# Point defects in crystals that contain germanium compared by maximum shift of a host atom, maximum gap near the Fermi level and outward shift of the neighbours

Below are calculated values of maximum shift of a host atom, maximum gap near the Fermi level and outward shift of the neighbours for 8 point defects in crystals that contain germanium. The calculations used PBEsol in GPAW.

\begin{tabular}{lrrrrr}
\hline
crystal & crystal structure & defect & max. shift of a host atom (Å) & max. gap near the Fermi level (eV) & mean outward shift of neighbours (Å) \\
\hline
Si3Ge2 & Imm2 & Ge-on-Si antisite (site 4 of 6), cell of 30 atoms & 0.039 & 0.31 & 0.04 \\
SiGe & Pmma & Si-on-Ge antisite, cell of 32 atoms & 0.040 & 0.30 & -0.04 \\
SiGe2 & C2/m & Ge-on-Si antisite, +0.5\% biaxial strain in the (001) plane, cell of 36 atoms & 0.043 & 0.39 & 0.04 \\
ZnGeP2 & I-42d & P-on-Ge antisite, cell of 32 atoms & 0.077 & 0.73 & -0.06 \\
SiGe5N8 & R-3m & N vacancy (next to 4 Ge), cell of 27 atoms & 0.161 & 0.68 & -0.03 \\
SiGe2SnO8 & C2 & Si-on-Ge antisite, cell of 24 atoms & 0.164 & 3.00 & -0.13 \\
GeSb2Te2Se2 & – & Ge-on-Se antisite (next to 3 Sb), sheet, cell of 28 atoms & 0.183 & 0.52 & -0.13 \\
Si2GeO6 & C2 & Si vacancy, cell of 35 atoms & 0.502 & 2.68 & -0.10 \\
\hline
\end{tabular}

The maximum shift of a host atom ranges from 0.039 Å for the Ge-on-Si antisite in Si3Ge2 to 0.502 Å for the Si vacancy in Si2GeO6. Crystals with a larger outward shift of the neighbours mostly have a smaller maximum shift of a host atom. The tendency has exceptions. The Si vacancy in Si2GeO6 has a larger outward shift of the neighbours than the Si-on-Ge antisite in SiGe2SnO8, at -0.10 Å against -0.13 Å. Yet its maximum shift of a host atom is larger, at 0.502 Å against 0.164 Å.